I ran PBEsol calculations in VASP for 6 crystals of space group P-3m1, and the table collects the resulting static permittivity, birefringence, refractive index and volume per atom.

```
crystal,static relative permittivity,"birefringence, extraordinary less ordinary index",long-wavelength refractive index,volume per atom (Å³)
Mg3ZnSi2O8,9,-0.0314,1.759,10.45
Cs2SnF6,7,-0.0224,1.524,19.00
LuGa2InO6,16,-0.0048,2.089,11.64
YGa2InO6,16,-0.0048,2.106,11.93
Cs3Br2Cl,9,0.0003,1.763,36.86
CsRb2I3,8,0.0003,1.847,43.00
```

Of all the crystals in the table, CsRb2I3 has the largest volume per atom, 43.00 Å³. The smallest volume per atom, 10.45 Å³, belongs to Mg3ZnSi2O8. Crystals with a higher birefringence mostly turn out to have a larger volume per atom as well. LuGa2InO6 and Cs2SnF6 break the pattern. With -0.0048, LuGa2InO6 has the higher birefringence (against -0.0224 for Cs2SnF6), while its volume per atom of 11.64 Å³ is smaller than the 19.00 Å³ of Cs2SnF6. The 3 crystals that contain oxygen average 11.34 Å³ in volume per atom. The remaining ones average 32.95 Å³. I should add that calculations of this kind say nothing about whether every one of these crystals can be made. Some exist only on paper.